Calculated Young's modulus, density of states near the Fermi level and elastic constant C44 for crystals of two elements

The table below gives the Young's modulus, density of states near the Fermi level and elastic constant C44 of 15 crystals of two elements, calculated with r2SCAN in the unnamed plane-wave code.

```
crystal              Young's modulus (GPa)  DOS within 0.2 eV of the Fermi level (states/eV per atom)  C44 (GPa)
LiAl (Fd-3m)                          96.2                                                      0.135       61.7
NaCu2 (cubic Laves)                   93.5                                                      0.269       40.2
In2Pt (I4/mcm)                        99.0                                                      0.365       27.1
ZrSe (NiAs type)                     180.5                                                      0.378      133.6
BePd (CsCl type)                     183.8                                                      0.394       86.0
TaW7 (P-4m2)                         344.0                                                      0.395       90.8
Nb3W5 (Im-3m)                        271.7                                                      0.442       87.0
W5Mo4 (P-3m1)                        376.8                                                      0.481      156.4
NiSe (P4_2/mmc)                       46.9                                                      0.525        5.8
AgPt (P4/mmm)                        123.0                                                      0.536       52.6
HfNi2 (cubic Laves)                  243.4                                                      0.561      100.8
Cr3Ge2 (P-6m2)                       198.3                                                      0.621       62.6
AlRh (NiAs type)                     196.0                                                      0.642       59.8
NiRu3 (P-6m2)                        390.7                                                      0.924      123.9
Ru8W (I4/mmm)                        447.0                                                      1.080      235.4
```

The highest Young's modulus in the table belongs to Ru8W, at 447.0 GPa, and the lowest to NiSe, at 46.9 GPa. You will see that Young's modulus and elastic constant C44 tend to rise together: where the Young's modulus is higher, the elastic constant C44 is mostly higher as well. The tendency does not hold everywhere. Take Nb3W5 and ZrSe: Nb3W5 has the higher Young's modulus, 271.7 GPa against 180.5 GPa, but its elastic constant C44 of 87.0 GPa is lower than the 133.6 GPa of ZrSe. Among the crystals that contain tungsten, of which there are 4, the Young's modulus averages 359.9 GPa. The rest of the table averages 168.3 GPa.